**Calculated mean nearest-neighbour distance, formation energy, minimum optical phonon frequency and maximum zone-centre phonon frequency without LO shift of crystals that contain tungsten**

The following table gives calculated values for 11 crystals that contain tungsten. The mean nearest-neighbour distance, formation energy, minimum optical phonon frequency and maximum zone-centre phonon frequency without LO shift were computed with PET-MAD-S 1.6, and all runs were performed with UPET.

| crystal | structure | mean nearest-neighbour distance (Å) | formation energy (eV/atom) | min. optical phonon at Γ (cm⁻¹) | max. phonon at Γ, no LO shift (cm⁻¹) |
|---|---|---|---|---|---|
| TaW6 | I4/mmm | 2.752 | −0.037 | 72.74 | 198.2 |
| NbW5 | Cmmm | 2.741 | −0.019 | 57.82 | 201.9 |
| TiAlCuW | F-43m | 2.670 | 0.118 | 167.58 | 283.1 |
| Ta2W2Si5Ge3 | Pm | 2.639 | −0.184 | 116.44 | 371.0 |
| WMoSi4 | Cmme | 2.581 | −0.389 | 132.67 | 442.2 |
| WSi2 | P6_222 | 2.559 | −0.239 | 152.62 | 430.8 |
| W2MoSi6 | C222 | 2.558 | −0.301 | 150.29 | 424.8 |
| Cu3W4 | P6/mmm | 2.498 | 0.319 | −26.07 | 349.1 |
| Hf3Al2WC2 | P3m1 | 2.375 | −0.609 | 58.41 | 618.1 |
| Nb2WCN2 | C2 | 2.210 | −0.829 | 208.71 | 602.0 |
| Ta2W2MoN5 | P3m1 | 2.175 | −0.669 | 48.93 | 543.9 |

At the upper end of the range, Hf3Al2WC2 reaches a maximum zone-centre phonon frequency without LO shift of 618.1 cm⁻¹. At the lower end stands TaW6, with 198.2 cm⁻¹. On the whole, maximum zone-centre phonon frequency without LO shift and formation energy move in opposite directions across the table, although individual crystals depart from this. Cu3W4 and TaW6 form an exception: the higher maximum zone-centre phonon frequency without LO shift belongs to Cu3W4 (349.1 cm⁻¹, compared with 198.2 cm⁻¹), whereas its formation energy (0.319 eV/atom) is higher than that of TaW6 (−0.037 eV/atom).

Any negative entry in the table of phonon frequencies should be read as an imaginary frequency. Such a value indicates that the structure, as given, is not stable.